For 10 crystals that contain strontium we calculated the volume per atom and density with PET-OMAD-S, using UPET 0.3.1, and the results are collected in the table below. The column of mean atomic masses is derived from the formulas, not from the calculations.

| crystal | volume per atom (Å³) | density (g/cm³) | mean atomic mass (u) |
|---|---|---|---|
| Sr2HfSnO6 (P4/mmm) | 13.562 | 6.960 | 57 |
| Sr2HfNbO6 (P4/mmm) | 13.382 | 6.733 | 54 |
| Sr4Bi3 (I-43d) | 36.045 | 6.433 | 140 |
| Sr3ZrHfTiO9 (Amm2) | 13.221 | 6.066 | 48 |
| Sr2TiRuO6 (P4/mmm) | 11.799 | 5.913 | 42 |
| Sr3V2O7 (I4/mmm) | 12.055 | 5.472 | 40 |
| Sr4ScNbSe8 (C2/m) | 27.980 | 4.748 | 80 |
| Sr3Ga3Si2GeH3 (R3) | 18.210 | 4.589 | 50 |
| SrTiB4C4 (P4/m) | 9.645 | 3.904 | 23 |
| SrCa (Pmma) | 46.032 | 2.303 | 64 |

Of all the crystals listed, SrCa has the largest volume per atom (46.032 Å³) and SrTiB4C4 the smallest (9.645 Å³). The mean atomic mass tends to follow the volume per atom, being higher for most crystals whose volume per atom is larger. Sr3V2O7 and Sr2TiRuO6 go against this tendency: with a volume per atom of 12.055 Å³, Sr3V2O7 exceeds Sr2TiRuO6 (11.799 Å³) in this respect, yet its mean atomic mass, 40 u, is lower than that of Sr2TiRuO6, 42 u. The 5 crystals that contain oxygen have a mean volume per atom of 12.804 Å³, compared with 27.582 Å³ for the others.